**Titanium vacancies: defect formation energy, outward shift of the neighbours and maximum shift of a host atom**

Here 8 titanium vacancies are set side by side by their defect formation energy, outward shift of the neighbours and maximum shift of a host atom. Every value was computed with MACE-MPA-0 using MACE.

| crystal | crystal structure | defect | defect formation energy (eV) | mean outward shift of neighbours (Å) | max. shift of a host atom (Å) |
|---|---|---|---|---|---|
| TiO2 | rutile | Ti vacancy, cell of 23 atoms | 14.41 | 0.197 | 0.51 |
| Ti2Ga | P6_3/mmc | Ti vacancy (14-fold site), cell of 35 atoms | 1.77 | −0.025 | 0.30 |
| TiBeB | P-6m2 | Ti vacancy, cell of 23 atoms | 4.69 | −0.045 | 0.23 |
| TiTaSi4 | Amm2 | Ti vacancy, cell of 29 atoms | 3.13 | −0.100 | 0.22 |
| BaTiO3 | P6_3/mmc | Ti vacancy (site 2 of 2), cell of 29 atoms | 13.43 | 0.155 | 0.20 |
| HfTiC2 | R-3m | Ti vacancy, cell of 27 atoms | 7.78 | 0.119 | 0.13 |
| ZrHfTiN3 | I4mm | Ti vacancy, cell of 29 atoms | 2.11 | 0.103 | 0.12 |
| Ti4C3N | Pm-3m | Ti vacancy (next to 4 C and 2 N), cell of 31 atoms | 6.71 | 0.068 | 0.08 |

Broadly speaking, a larger outward shift of the neighbours goes hand in hand with a higher defect formation energy in this table. The comparison between the Ti vacancy in Ti2Ga and the Ti vacancy in TiTaSi4 breaks the pattern. The outward shift of the neighbours is −0.025 Å for the Ti vacancy in Ti2Ga and −0.100 Å for the Ti vacancy in TiTaSi4, but the defect formation energy of the Ti vacancy in Ti2Ga, 1.77 eV, is lower than the 3.13 eV found for the Ti vacancy in TiTaSi4. Of all the crystals listed, the Ti vacancy in TiO2 has the highest defect formation energy, namely 14.41 eV, and the Ti vacancy in Ti2Ga the lowest, namely 1.77 eV.

The defects considered here are neutral, and their energies refer to atoms exchanged with the pure elements.